**Point defects in crystals that contain tellurium: maximum gap near the Fermi level and outward shift of the neighbours**

Values of maximum gap near the Fermi level and outward shift of the neighbours for 6 point defects in crystals that contain tellurium are given below. They were computed with VASP 6.6.1 using r2SCAN+D3(BJ).

| crystal | crystal structure | defect | max. gap near the Fermi level (eV) | mean outward shift of neighbours (Å) |
|---|---|---|---|---|
| Sb4Te3Se3 | P-1 | Se vacancy (3-fold site), cell of 29 atoms | 0.25 | -0.2 |
| Mo2TeSeS2 | P3m1 | Te-on-S antisite (site 2 of 2), cell of 24 atoms | 0.52 | 0.1 |
| Bi2Sb2Te5Se | Pm | Bi-on-Sb antisite (next to 1 Se and 5 Te), cell of 30 atoms | 0.57 | 0.1 |
| Sb6Te6Se2S | Cm | S-on-Se antisite, cell of 30 atoms | 0.74 | 0.0 |
| Ga2TeSe | P6_3mc | Se-on-Te antisite, cell of 32 atoms | 0.87 | -0.1 |
| Mo4Te3SeS4 | Pm | Se-on-Te antisite (site 3 of 3), cell of 24 atoms | 0.87 | 0.0 |

The 3 crystals that contain sulfur have a mean outward shift of the neighbours of 0.0 Å. For the others, the mean is -0.1 Å. No clear dependence of outward shift of the neighbours on maximum gap near the Fermi level is apparent in these data.